Each row is one of 12 point defects in crystals that contain caesium. The columns give outward shift of the neighbours and maximum shift of a host atom. Every value was calculated with PET-OMat-S+D3(BJ), using UPET 0.3.1.

```
crystal,crystal structure,defect,mean outward shift of neighbours (Å),max. shift of a host atom (Å)
CsCaH3,cubic perovskite,"Ca vacancy, cell of 39 atoms",0.1,0.078
CsKMnH6,F-43m,"Cs vacancy, cell of 35 atoms",0.1,0.093
CsAuCl3,I4/mmm,"Cs vacancy, cell of 29 atoms",0.0,0.139
CsF,rock salt,"F vacancy, cell of 31 atoms",0.2,0.158
Cs2PdI6,Fm-3m,"Pd vacancy, cell of 35 atoms",0.2,0.205
CsGaS2,C2/c,"S vacancy, cell of 31 atoms",-0.2,0.280
Cs2InAgCl6,Fm-3m,"Ag-on-Cs antisite, cell of 30 atoms",0.0,0.298
CsCaBr3,P6_3/mmc,"Br vacancy, cell of 29 atoms",0.1,0.317
Cs4CdHgTe2,R-3m,"Te vacancy, −2% biaxial strain in the (0001) plane, cell of 31 atoms",0.1,0.350
CsGeIBr2,Amm2,"I vacancy, cell of 29 atoms",0.0,0.360
CsAlO2,Fd-3m,"Cs vacancy, cell of 31 atoms",-0.1,0.428
CsSrCl3,Cmcm,"Sr vacancy, cell of 29 atoms",0.3,0.907
```

Knowing the maximum shift of a host atom of a crystal here says little about its outward shift of the neighbours.